For 17 crystals that contain gallium, the elastic constant C11, bulk modulus, longitudinal speed of sound and mean nearest-neighbour distance given here were computed at the PET-OMat-S level using UPET.

```
crystal     structure  C11 (GPa)  bulk modulus (GPa)  longitudinal speed of sound (km/s)  mean nearest-neighbour distance (Å)
Ga4In3Sb7         R3m      71.12               39.21                                3.56                                 2.74
AlGaIrRu         P4mm     351.09              210.71                                5.45                                 2.60
Y2ScGaN4        P-42m     167.49              121.99                                6.23                                 2.11
LiGaTe2         I-42d      39.93               26.78                                3.20                                 2.69
Al2Ga6AsP7       P3m1     143.62               75.88                                6.08                                 2.39
HfMn6Ga6       P6/mmm     182.71              108.89                                4.83                                 2.56
Ga2NiTe4        P-42m      40.90               30.63                                2.85                                 2.56
ScGaIn3N5         R3m     214.43              128.11                                5.86                                 2.10
Sc2GaN3        I4/mmm     375.24              188.56                                8.47                                 2.17
Ga2FeO4        spinel     206.36              163.20                                6.70                                 2.03
GaB2Sb2As        P3m1     114.25               74.43                                4.61                                 2.27
Ga12W            Im-3      77.40               51.11                                3.37                                 2.78
Hf6Ga2Mo        P-62m     148.96              111.12                                3.54                                 2.82
Ga4InP5           R3m     134.50               71.27                                5.58                                 2.40
HfZnGa          P-62m     171.75              105.96                                4.17                                 2.67
Ga8P3N5          P3m1     185.47              109.51                                6.21                                 2.07
GaIn5N6         P-6m2     209.10              127.01                                5.41                                 2.16
```

The highest bulk modulus in the table belongs to AlGaIrRu (210.71 GPa), and the lowest to LiGaTe2 (26.78 GPa). Crystals with a higher elastic constant C11 tend to have a higher bulk modulus as well, although the trend is not without exceptions. A case that does not fit is the comparison of HfMn6Ga6 (elastic constant C11 182.71 GPa, bulk modulus 108.89 GPa) with Y2ScGaN4 (elastic constant C11 167.49 GPa, bulk modulus 121.99 GPa), where the higher elastic constant C11 is accompanied by a lower bulk modulus.